Table of band gap, mean nearest-neighbour distance and Young's modulus for crystals of space group Pm that contain arsenic

This table holds calculated values of the band gap, mean nearest-neighbour distance and Young's modulus for 9 crystals of space group Pm that contain arsenic. All calculations used PBEsol and were run in VASP 6.6.1.

```
crystal       band gap (eV)  mean nearest-neighbour distance (Å)  Young's modulus (GPa)
Al2In2AsP3             0.93                                2.440                   93.1
Al3GaSb2AsP            0.73                                2.468                   87.2
Al3GaSb3As             0.47                                2.566                   78.0
GaAl3As4               1.10                                2.455                   99.0
AlGa3Sb2As2            0.24                                2.498                   89.4
Ga4As2BrCl             0.71                                2.449                   26.1
Ga2In2SbAsP2           0.00                                2.454                   83.0
Al3InAs2P2             1.39                                2.408                   99.2
In3SbAsP               0.00                                2.617                   65.3
```

The Young's modulus ranges from 26.1 GPa for Ga4As2BrCl to 99.2 GPa for Al3InAs2P2. The band gap and the Young's modulus broadly follow each other in this table: where one is larger, the other is mostly higher. An example that does not fit is Ga4As2BrCl, whose band gap (0.71 eV) is larger than that of Ga2In2SbAsP2 (0.00 eV), although its Young's modulus (26.1 GPa) is lower than that of Ga2In2SbAsP2 (83.0 GPa). The mean Young's modulus is 91.0 GPa among the 6 crystals that contain aluminium and 58.1 GPa among all others.